### Calculated mean nearest-neighbour distance, longitudinal speed of sound, elastic constant C11 and elastic constant C12 for crystals that contain aluminium

Listed below are the mean nearest-neighbour distance, longitudinal speed of sound, elastic constant C11 and elastic constant C12 of 7 crystals that contain aluminium. All values were calculated with SevenNet-0 using SevenNet 0.13.0.

```
crystal     structure  mean nearest-neighbour distance (Å)  longitudinal speed of sound (km/s)  C11 (GPa)  C12 (GPa)
AlAuO2           R-3m                                 1.99                                 5.2     255.32         93
Al5Ni3CuIr       P4mm                                 2.52                                 5.1     177.91        150
TaAlRu2        P4/mmm                                 2.67                                 5.3     350.37        192
MnAl2Ru        P4/mmm                                 2.59                                 5.3     139.34         79
ScAlO3            R3c                                 1.93                                 8.8     352.57        161
Al2CuAg           R3m                                 2.62                                 4.9     136.17         86
Y4AlN5         I4/mmm                                 2.25                                 7.3     283.95         94
```

- ScAlO3 has the highest longitudinal speed of sound of the table, 8.8 km/s, and Al2CuAg the lowest, 4.9 km/s.
- Where the elastic constant C11 is higher, the longitudinal speed of sound is usually higher too.
- This does not hold for AlAuO2 and MnAl2Ru. The elastic constant C11 of AlAuO2 is higher, 255.32 GPa against 139.34 GPa, while its longitudinal speed of sound is lower, 5.2 km/s against 5.3 km/s.